A table of maximum atomic spin moment, density of states near the Fermi level and Fermi velocity for crystals that contain cobalt

In this section we turn to 8 crystals that contain cobalt, whose maximum atomic spin moment, density of states near the Fermi level and Fermi velocity were calculated with WC using FLEUR and are set out in the table below. Before these calculations were made, the structures had been relaxed with a different method, PBE. Unlike the other columns, the mean atomic mass requires no calculation of this kind, since it is fixed by the formula alone.

| crystal | max. spin moment of an atom (μB) | DOS within 0.2 eV of the Fermi level (states/eV per atom) | mean Fermi velocity (×10⁵ m/s) | mean atomic mass (u) |
|---|---|---|---|---|
| Al2CoRh (P4/mmm) | 0.28 | 0.4 | 3.621 | 53.95 |
| TiCoCuPt (P4mm) | 0.52 | 0.5 | 2.503 | 91.36 |
| TiCoCuPd (P4mm) | 0.00 | 0.5 | 2.505 | 69.19 |
| Fe2Co (Fmmm) | 2.54 | 0.7 | 3.745 | 56.87 |
| Fe3Co (Cmmm) | 2.54 | 0.8 | 3.464 | 56.62 |
| CoNiCu2 (P2/m) | 1.68 | 1.1 | 2.521 | 61.18 |
| MnCoNiPt (P4mm) | 2.75 | 1.4 | 1.969 | 91.91 |
| CoRu (Cmmm) | 1.71 | 1.6 | 3.328 | 80.00 |

Comparing the density of states near the Fermi level with the maximum atomic spin moment, one finds that the two mostly rise together, a higher density of states near the Fermi level going with a larger maximum atomic spin moment in most of the table. The tendency does not hold everywhere. Compared with Fe2Co, CoNiCu2 has the higher density of states near the Fermi level (1.1 states/eV per atom against 0.7 states/eV per atom) but a maximum atomic spin moment that is smaller, 1.68 μB against 2.54 μB. The largest maximum atomic spin moment in the table belongs to MnCoNiPt and the smallest to TiCoCuPd, the two values being 2.75 μB and 0.00 μB.